**Results for crystals that contain nitrogen: density, mean nearest-neighbour distance and formation energy**

Below are 10 crystals that contain nitrogen, each with its density, mean nearest-neighbour distance and formation energy as calculated with PET-OMAD-S in UPET.

\begin{tabular}{lrrr}
\hline
crystal & density (g/cm³) & mean nearest-neighbour distance (Å) & formation energy (eV/atom) \\
\hline
Al3BN4 (Pm) & 3.3 & 1.731 & -1.260 \\
Y2Al3In3N8 (Cmm2) & 5.3 & 2.033 & -0.864 \\
Zr3Sn3N8 (R3) & 5.7 & 2.052 & -0.613 \\
Sc3Al2InN6 (P1) & 5.1 & 2.104 & -1.370 \\
LuCuIN (P3m1) & 8.2 & 2.147 & -0.781 \\
HfTiNbN3 (P-3m1) & 9.6 & 2.165 & -1.684 \\
ZrNbN2 (P-6m2) & 8.0 & 2.214 & -1.642 \\
AlWN (P4/nmm) & 10.3 & 2.315 & -0.278 \\
In2SbN (R3m) & 6.4 & 2.342 & 0.283 \\
Mg4SbNCl2 (I-4m2) & 3.3 & 2.398 & -0.866 \\
\hline
\end{tabular}

In2SbN has the highest formation energy in the table, at 0.283 eV/atom, and HfTiNbN3 the lowest, at -1.684 eV/atom. The formation energy does not follow the mean nearest-neighbour distance in any clear way here. LuCuIN and HfTiNbN3 have nearly the same mean nearest-neighbour distance (2.147 Å and 2.165 Å) but clearly different values of the formation energy (-0.781 eV/atom and -1.684 eV/atom).